## Change in volume per atom, substitution energy and distance to the site's neighbours computed for tin-doped crystals

VASP was used to calculate change in volume per atom, substitution energy and distance to the site's neighbours at the r2SCAN level for 10 tin-doped crystals, and the table reports the values obtained.

```
crystal,crystal structure,defect,change in volume (%),substitution energy (eV),mean distance to neighbours (Å)
CaPd2Ge2,I4/mmm,"Sn-doped, cell of 25 atoms",2.325,0.248,2.665
SiGe3,P3m1,"Sn-doped, cell of 36 atoms",1.402,0.354,2.577
MnGeO3,R-3,"Sn-doped, cell of 40 atoms",1.977,0.398,2.058
SiGe,R-3m,"Sn-doped, cell of 32 atoms",1.487,0.518,2.549
In3SbAs2,I-4m2,"Sn-doped, cell of 30 atoms",-0.404,1.092,2.758
Ga2Te5,I4/m,"Sn-doped, cell of 28 atoms",1.349,1.121,2.907
Si3Ge3C2,P3m1,"Sn-doped, cell of 32 atoms",1.689,1.441,2.459
Ta2Si,I4/mcm,"Sn-doped, cell of 24 atoms",0.844,2.702,3.051
ScAl3C3,P6_3/mmc,"Sn-doped, cell of 42 atoms",1.540,2.858,2.176
AlGaCu2O4,P-3m1,"Sn-doped, cell of 32 atoms",4.074,3.423,2.068
```

Change in volume per atom ranges from −0.404 % for Sn-doped In3SbAs2 to 4.074 % for Sn-doped AlGaCu2O4. In general, where the distance to the site's neighbours is larger, the change in volume per atom is smaller. Compare Sn-doped CaPd2Ge2 (distance to the site's neighbours 2.665 Å, change in volume per atom 2.325 %) with Sn-doped ScAl3C3 (distance to the site's neighbours 2.176 Å, change in volume per atom 1.540 %). Here the crystal with the larger distance to the site's neighbours has the larger change in volume per atom. The distance to the site's neighbours is almost equal for Sn-doped MnGeO3 (2.058 Å) and Sn-doped AlGaCu2O4 (2.068 Å). The change in volume per atom, however, differs clearly: 1.977 % against 4.074 %. All defects are treated as neutral, with energies given for exchange of atoms with the pure elements.